For 12 films that contain niobium, the density of states near the Fermi level, surface energy and work function were calculated with PBE using VASP 6.6.1. The results are collected in the following table.

```
crystal	crystal structure	film	DOS within 0.2 eV of the Fermi level (states/eV per atom)	surface energy (J/m²)	work function (eV)
TiTaNbC3(110)	I4mm	4.4 Å	0.41	1.71	3.43
NbWSi4(010)	Cmmm	8.0 Å	0.43	2.07	4.32
TaNb2N3(010)	Amm2	8.9 Å	0.54	2.93	4.21
Nb3B2(100)	P4/mbm	9.3 Å	0.55	3.12	3.87
HfNbN2(010)	C2/m	6.1 Å	0.58	2.33	3.89
TaNb3O8(010)	Cmmm	3.5 Å	0.58	1.17	5.48
Ti3NbN4(110)	P4/mmm	4.3 Å	0.63	1.21	2.80
ScNbSi4(010)	Amm2	7.3 Å	0.65	1.70	4.47
NbW(010)	Cmmm	20.5 Å	0.77	2.65	4.59
NbNiSi(101)	P4_2/mmc	13.2 Å	0.92	1.53	3.47
NbNi3(100)	I4/mmm	7.3 Å	1.05	2.53	4.50
NbMo(100)	Cmmm	8.1 Å	1.13	2.97	3.73
```

The density of states near the Fermi level and the work function do not appear to be related in any systematic way for these crystals. The highest density of states near the Fermi level in the table belongs to NbMo(100) (1.13 states/eV per atom), whereas the lowest density of states near the Fermi level is found for TiTaNbC3(110) (0.41 states/eV per atom).